We calculated the surface energy, mean nearest-neighbour distance and electron affinity of 13 films with (100) faces with PBE in the unnamed code. The table reports the results.

```
crystal          crystal structure    film  surface energy (J/m²)  mean nearest-neighbour distance (Å)  electron affinity (eV)
GdScO3(100)                   Pnma   8.7 Å                  1.131                               2.0925                     2.9
BiSb2I2Br(100)                P2_1   8.7 Å                 -0.011                               2.8440                     4.2
TiSiO4(100)                   Cmmm   9.4 Å                  0.692                               1.7895                     6.7
Al4GaP5(100)                  Imm2   3.9 Å                  0.687                               2.3006                     3.7
Ag2S(100)                     Cmcm   6.9 Å                  0.263                               2.4104                     3.9
CsAuBr3(100)                I4/mmm  15.9 Å                  0.082                               2.7651                     5.1
Ca4P2O(100)                 I4/mmm   9.0 Å                  0.776                               2.5321                     2.1
NbAlO4(100)                   C2/m  11.7 Å                  1.344                               1.8711                     4.3
KAlF4(100)                   I-4m2  11.0 Å                  0.167                               1.8774                     2.7
Al2BN3(100)                 Cmc2_1  13.4 Å                  2.577                               1.6946                     2.0
MgCoO2(100)                 Pmn2_1   4.9 Å                  0.897                               1.8969                     3.6
Sc2GeTe3Se(100)               Imm2   5.8 Å                  0.091                               2.7056                     4.1
Li3AgBrCl3(100)               I4mm  10.3 Å                  0.116                               2.4653                     3.2
```

On the whole, the crystals with the larger mean nearest-neighbour distance are those with the lower surface energy. Ca4P2O(100) and KAlF4(100) form an exception. The mean nearest-neighbour distance of Ca4P2O(100) (2.5321 Å) is larger than that of KAlF4(100) (1.8774 Å). Even so, the surface energy of Ca4P2O(100) (0.776 J/m²) is higher than that of KAlF4(100) (0.167 J/m²).